For 11 crystals of space group C2/m, the volume per atom and formation energy given below were obtained from optB88-vdW calculations performed with VASP 6.6.1. The mean atomic mass is not a calculated quantity but follows directly from the chemical formula.

```
crystal      volume per atom (Å³)  mean atomic mass (u)  formation energy (eV/atom)
MgP2O6                     11.192                  20.2                       -2.37
MgSb2O6                    12.603                  40.4                       -1.81
MgAs2O6                    12.449                  30.0                       -1.63
MgBi2O6                    14.005                  59.8                       -1.32
Ti2Co3PtIr2                13.308                 106.5                       -0.53
Sn4TeSeS2                  27.500                  93.2                       -0.49
BiSeS                      26.309                 106.7                       -0.38
Al3Cu                      15.230                  36.1                       -0.06
TaNbW2                     16.944                 160.4                       -0.06
W7Mo                       16.004                 172.9                        0.00
ReW7                       15.913                 184.1                        0.02
```

There is a tendency for the volume per atom to increase along with the formation energy: crystals with a higher formation energy mostly have a larger volume per atom. One departure from the trend involves ReW7 and Sn4TeSeS2: ReW7 has the higher formation energy of the two (0.02 eV/atom versus -0.49 eV/atom) but the smaller volume per atom (15.913 Å³ versus 27.500 Å³). In the series MgP2O6 11.192 Å³, MgAs2O6 12.449 Å³, MgSb2O6 12.603 Å³, MgBi2O6 14.005 Å³, the volume per atom increases consistently as one element moves down its group.